## Results for crystals that contain aluminium: Debye temperature, shear modulus and elastic constant C13

This page gives calculated Debye temperature, shear modulus and elastic constant C13 for 7 crystals that contain aluminium. The calculations were done in UPET 0.3.1 at the PET-MAD-S 1.6 level.

```
crystal      structure  elastic Debye temperature (K)  shear modulus (GPa)  C13 (GPa)
GaAlSb2          P-4m2                            254                   27       38.0
TiTaAl2         P4/mmm                            340                   48      101.4
AlGaIn2Sb4         R3m                            218                   23       25.4
Al4GaAs5           I-4                            368                   40       49.4
AlGa2As2N         P3m1                            370                   43       49.5
Al4Ga4Sb7As        R3m                            265                   29       27.2
ScAl2InN4          R3m                            780                  145       86.3
```

There is a rough trend that the elastic constant C13 is higher where the shear modulus is higher. The trend breaks for Al4Ga4Sb7As and GaAlSb2. Al4Ga4Sb7As has a shear modulus of 29 GPa and GaAlSb2 one of 27 GPa, yet the elastic constant C13 is 27.2 GPa for Al4Ga4Sb7As and 38.0 GPa for GaAlSb2, so lower for Al4Ga4Sb7As.